**Crystals that contain rubidium and their minimum direct gap and effective electron mass**

We calculated the minimum direct gap and effective electron mass of 11 crystals that contain rubidium with LDA, using GPAW 26.7.0, and the results are collected in the table. The crystal structures were relaxed beforehand with PBEsol. Unlike the other columns, the mean atomic mass needs no calculation beyond the chemical formula.

| crystal | minimum direct gap (eV) | mean atomic mass (u) | electron mass (mₑ) |
|---|---|---|---|
| RbNaMg2F6 (P4/mmm) | 6.70 | 27.1 | 0.516 |
| RbClO4 (P4_2/nmc) | 5.42 | 30.8 | 0.569 |
| CsRbNaYCl6 (F-43m) | 4.91 | 54.3 | 0.841 |
| RbK5Cl6 (C2/m) | 4.77 | 41.1 | 0.423 |
| Rb2KNbO8 (I-42m) | 2.93 | 35.9 | 2.121 |
| RbLiTa2O6 (Fm-3m) | 2.08 | 55.0 | 0.387 |
| RbLaSn2O6 (I-42m) | 1.46 | 55.8 | 0.326 |
| Rb2Pt3S4 (Fmmm) | 1.38 | 98.3 | 0.810 |
| RbInTe2 (I4/mcm) | 1.22 | 113.9 | 0.274 |
| Rb2KVO8 (I-42m) | 1.22 | 32.4 | 3.245 |
| Rb4HgP2 (R-3m) | 0.80 | 86.3 | 0.267 |

Of all the crystals listed, RbNaMg2F6 has the largest minimum direct gap (6.70 eV) and Rb4HgP2 the smallest (0.80 eV). If we compare the mean atomic mass with the minimum direct gap, the one generally rises as the other falls, though not in every case. RbLiTa2O6 does not fit this tendency: its mean atomic mass is higher than that of Rb2KVO8 (55.0 u against 32.4 u), yet its minimum direct gap is larger (2.08 eV against 1.22 eV).